Crystals that contain zirconium, with formation energy and mean nearest-neighbour distance

This table holds calculated formation energy and mean nearest-neighbour distance for 15 crystals that contain zirconium. The method is MACE-MPA-0, and the program is MACE. The mean atomic mass is read off the formula. It is not an output of the calculations.

```
crystal      structure  formation energy (eV/atom)  mean nearest-neighbour distance (Å)  mean atomic mass (u)
ScZrTaV           Pmm2                       0.278                               2.8724                    92
ZrRuSi           P-62m                      -0.946                               2.5909                    73
ZrHfNb2Si8        Imm2                      -0.510                               2.5508                    57
BaZrO3          I4/mcm                      -3.381                               2.2864                    55
ZrNbO4          P4/nbm                      -2.976                               2.0255                    41
ZrHf2TaN4         P3m1                      -1.597                               2.2438                    86
ZrTiSi2Ge2        F222                      -0.467                               2.6527                    57
ZrHfGe2O8           P2                      -2.619                               1.9311                    45
Zr3HfSi4S4        I4mm                      -1.203                               2.6090                    58
ZrCu6W            Pmm2                       0.107                               2.5791                    82
Na3Zr3In2C2      P-4m2                       0.115                               2.4864                    60
ZrTi2Pb3O9          Pm                      -2.504                               2.0247                    64
ZrSnO4            Pmma                      -2.640                               2.1033                    46
ZrTiC2            Pmmn                      -0.801                               2.2328                    41
ZrHfGe2O6       P4/mmm                      -2.197                               2.1974                    51
```

The mean nearest-neighbour distance ranges from 1.9311 Å for ZrHfGe2O8 up to 2.8724 Å for ScZrTaV. Crystals with a larger mean nearest-neighbour distance mostly have a higher formation energy too. Compare BaZrO3 and ZrTi2Pb3O9. The mean nearest-neighbour distance of BaZrO3 is larger, 2.2864 Å against 2.0247 Å, but its formation energy is lower: -3.381 eV/atom against -2.504 eV/atom. A further exception is Zr3HfSi4S4 compared with Na3Zr3In2C2. By mean nearest-neighbour distance, Zr3HfSi4S4 comes out ahead with 2.6090 Å against 2.4864 Å. Its formation energy is nonetheless lower, -1.203 eV/atom against 0.115 eV/atom.